# Comparing distance to the site's neighbours and substitution energy across sulfur-doped crystals that contain chlorine

We calculated distance to the site's neighbours and substitution energy for 9 sulfur-doped crystals that contain chlorine. The method was PET-OMat-S and the program was UPET 0.3.1. The results are collected in the table below.

| crystal | crystal structure | defect | mean distance to neighbours (Å) | substitution energy (eV) |
|---|---|---|---|---|
| RbCl | R-3m | S-doped, +1% biaxial strain in the (111) plane, cell of 32 atoms | 3.459 | 3.25 |
| CdHClO | P6_3mc | S-doped, cell of 32 atoms | 2.669 | 2.56 |
| LiCl | Immm | S-doped, +1.5% biaxial strain in the (110) plane, cell of 54 atoms | 2.350 | 2.53 |
| CdCl2 | – | S-doped, sheet, cell of 36 atoms | 2.512 | 2.22 |
| K3I2Cl | P-3m1 | S-doped, cell of 24 atoms | 3.291 | 2.21 |
| Li2BrCl | Imma | S-doped, cell of 32 atoms | 2.471 | 2.20 |
| Na3ClO | Pm-3m | S-doped, cell of 40 atoms | 3.072 | 1.89 |
| Ca2SnPCl3 | P4/mmm | S-doped, cell of 28 atoms | 2.964 | −0.92 |
| Y2PCl3 | P4/mmm | S-doped, cell of 24 atoms | 2.823 | −1.92 |

Put the distance to the site's neighbours column next to the substitution energy column and no pattern appears. In this set there is no clear link between them. S-doped RbCl has the highest substitution energy in the table, 3.25 eV. At the other end, S-doped Y2PCl3 has the lowest substitution energy, −1.92 eV. We treat the defects as neutral. Each energy assumes that atoms are exchanged with the pure elements.